**Poisson's ratio, Debye temperature, elastic constant C11 and formation energy of crystals of space group F-43m that contain oxygen**

Using SevenNet with SevenNet-0, we obtained the Poisson's ratio, Debye temperature, elastic constant C11 and formation energy of 9 crystals of space group F-43m that contain oxygen, listed in the table below.

| crystal | Poisson's ratio | elastic Debye temperature (K) | C11 (GPa) | formation energy (eV/atom) |
|---|---|---|---|---|
| SiPbO4 | 0.40 | 217.00 | 65.43 | −1.5926 |
| ZnIn4HgO8 | 0.36 | 327.67 | 163.33 | −1.3807 |
| ZnIn4CdO8 | 0.35 | 355.10 | 171.14 | −1.5099 |
| MgZnIn4O8 | 0.34 | 399.34 | 180.26 | −1.7280 |
| MgSc4ZnO8 | 0.31 | 583.55 | 205.28 | −3.1304 |
| MgZnGa4O8 | 0.32 | 517.14 | 209.75 | −1.9882 |
| MgZnAl4O8 | 0.29 | 736.01 | 254.36 | −2.8386 |
| BaSrTiNbO6 | 0.28 | 522.52 | 270.92 | −2.9801 |
| BaNaHfNbO6 | 0.29 | 494.55 | 330.48 | −2.9246 |

As the elastic constant C11 grows, the Poisson's ratio tends to fall, though not in every case. MgZnGa4O8 and MgSc4ZnO8 go against this tendency. MgZnGa4O8 has the higher elastic constant C11 (209.75 GPa against 205.28 GPa), yet its Poisson's ratio, 0.32, is higher than that of MgSc4ZnO8, 0.31. Going down the group in the series MgZnAl4O8 254.36 GPa, MgZnGa4O8 209.75 GPa, MgZnIn4O8 180.26 GPa, the elastic constant C11 decreases at every step.